The following table gives calculated values for 10 films that contain nickel. The work function and maximum atomic spin moment were computed with RPBE, and all runs were performed with SIESTA. The structures used here were relaxed beforehand with PBEsol.

| crystal | crystal structure | film | work function (eV) | max. spin moment of an atom (μB) |
|---|---|---|---|---|
| CoNiCu(11-20) | P3m1 | 4.9 Å | 3.99 | 1.9 |
| AlGaNi6(111) | – | 8 Å, Al at the surface | 4.46 | 0.3 |
| FeNiPt2(110) | Pmmm | 8.6 Å | 4.80 | 3.2 |
| FeNi(101) | P4/mmm | 8.1 Å | 4.60 | 2.8 |
| CoNiPd(11-20) | P3m1 | 6.5 Å | 4.13 | 2.1 |
| FeNiB2(010) | Amm2 | 4.3 Å | 4.32 | 2.1 |
| GaNi6Si(111) | – | 8 Å, Si at the surface | 4.43 | 0.2 |
| GaNi3(111) | – | 8 Å, Ga at the surface | 4.41 | 0.3 |
| Ni4Pt(100) | C2/m | 10.8 Å | 4.44 | 0.8 |
| GaNi6Ge(111) | – | 8 Å, Ge at the surface | 4.34 | 0.3 |

A comparison of work function and maximum atomic spin moment across the table reveals no clear trend. Of the crystals in the table, FeNiPt2(110) has the largest maximum atomic spin moment, at 3.2 μB, and GaNi6Si(111) the smallest, at 0.2 μB.